### Computed minimum direct gap, electron affinity and ionisation energy for films with (110) faces

For 12 films with (110) faces, the minimum direct gap, electron affinity and ionisation energy given below were calculated with HSE06+D3(BJ) in VASP 6.6.1. Geometries come from a separate, earlier relaxation with PBEsol.

| crystal | crystal structure | film | minimum direct gap (eV) | electron affinity (eV) | ionisation energy (eV) |
|---|---|---|---|---|---|
| LiCl(110) | rock salt | 10.7 Å | 6.39 | 1.3 | 7.69 |
| ZnS(110) | zinc blende | 3.8 Å | 3.99 | 2.8 | 6.76 |
| SiC(110) | zinc blende | 9.2 Å, H-capped | 2.98 | 2.8 | 5.75 |
| CuI(110) | zinc blende | 6.3 Å | 2.69 | 3.7 | 5.75 |
| SrTe(110) | rock salt | 9.4 Å | 2.57 | 2.2 | 4.71 |
| BAs(110) | – | 14 Å, As at the surface | 2.33 | 4.5 | 5.50 |
| AlSb(110) | zinc blende | 4.4 Å | 2.24 | 3.6 | 5.59 |
| GaCuSe2(110) | I-42d | 7.9 Å | 2.18 | 3.6 | 5.83 |
| CdGeAs2(110) | I-42d | 4.2 Å | 1.58 | 4.2 | 5.73 |
| InSb(110) | zinc blende | 9.2 Å | 1.49 | 3.5 | 4.92 |
| InAs(110) | zinc blende | 12.9 Å | 1.24 | 4.0 | 5.24 |
| LiAsSe2(110) | C2/m | 16.3 Å | 0.47 | 4.8 | 5.32 |

At the top of the minimum direct gap scale stands LiCl(110) with 6.39 eV, at the bottom LiAsSe2(110) with 0.47 eV. Crystals with a larger minimum direct gap tend to have a smaller electron affinity. One departure from this trend concerns BAs(110) and InSb(110). Although the minimum direct gap of BAs(110) is larger (2.33 eV versus 1.49 eV), its electron affinity is larger (4.5 eV versus 3.5 eV). Crystals that contain arsenic, 4 in number, average 1.41 eV in minimum direct gap, while the remainder average 3.07 eV.